## Crystals of space group C2/c: minimum optical phonon frequency and shear modulus

We calculated the minimum optical phonon frequency and shear modulus of 9 crystals of space group C2/c with PET-OMAD-S, using UPET. The results are listed below.

```
crystal  min. optical phonon at Γ (cm⁻¹)  shear modulus (GPa)
Hf4CN3                            123.55                  165
NbAlO4                            169.37                   97
LaNbO4                             82.52                   35
Si5Sn3                             57.42                   32
Al5Cu6                             54.13                   31
AuSb4                              24.90                   15
AlInS2                             27.50                   12
K2As4S7                            30.65                   10
K2Bi4S7                            24.13                    8
```

Of all entries, Hf4CN3 has the highest shear modulus (165 GPa) and K2Bi4S7 the lowest shear modulus (8 GPa). The shear modulus and the minimum optical phonon frequency tend to rise together: a higher shear modulus usually comes with a higher minimum optical phonon frequency. AuSb4 and K2As4S7 run counter to this tendency. The shear modulus of AuSb4 (15 GPa) exceeds that of K2As4S7 (10 GPa), whereas the minimum optical phonon frequency of AuSb4 (24.90 cm⁻¹) is lower than that of K2As4S7 (30.65 cm⁻¹). The 3 crystals that contain sulfur have a mean shear modulus of 10 GPa, the others a mean of 62 GPa.